The table lists the minimum direct gaps of 15 crystals that contain arsenic, calculated with LDA in GPAW. The crystal structures had been relaxed beforehand with PBEsol. The column for mean atomic mass is derived from the formula and does not depend on the calculations.

```
crystal      structure  mean atomic mass (u)  minimum direct gap (eV)
PbAs2O6          P-31m                  50.3                      2.5
NaHgAs3O6           R3                  49.5                      1.7
Al2GaAs2P         Imm2                  50.8                      1.6
Ca3AsP            Pmm2                  45.2                      1.3
Ga7As3P4            R3                  59.8                      1.1
Al8SbAs7            Pm                  53.9                      1.1
Ga3AsP2         Cmc2_1                  57.7                      1.0
Ca3AsN            Pnma                  41.8                      0.8
Ga4As3P             Pc                  66.8                      0.6
Ga5InAs3P3          Cm                  65.1                      0.6
Al2GaIn2As5         C2                  72.8                      0.6
In8AsP7           Fmm2                  75.6                      0.3
Tl3AsSe3           R3m                 132.1                      0.3
AuAsTe2           P3m1                 131.8                      0.2
BaZnAsF         P4/nmm                  74.2                      0.1
```

Crystals with a higher mean atomic mass tend to have a smaller minimum direct gap. Comparing Al2GaAs2P with Ca3AsN gives a counterexample. The mean atomic mass of Al2GaAs2P (50.8 u) exceeds that of Ca3AsN (41.8 u), while the minimum direct gap of Al2GaAs2P (1.6 eV) is larger than that of Ca3AsN (0.8 eV). The minimum direct gap of PbAs2O6, 2.5 eV, is the largest minimum direct gap in the set. At the other end lies BaZnAsF, with 0.1 eV.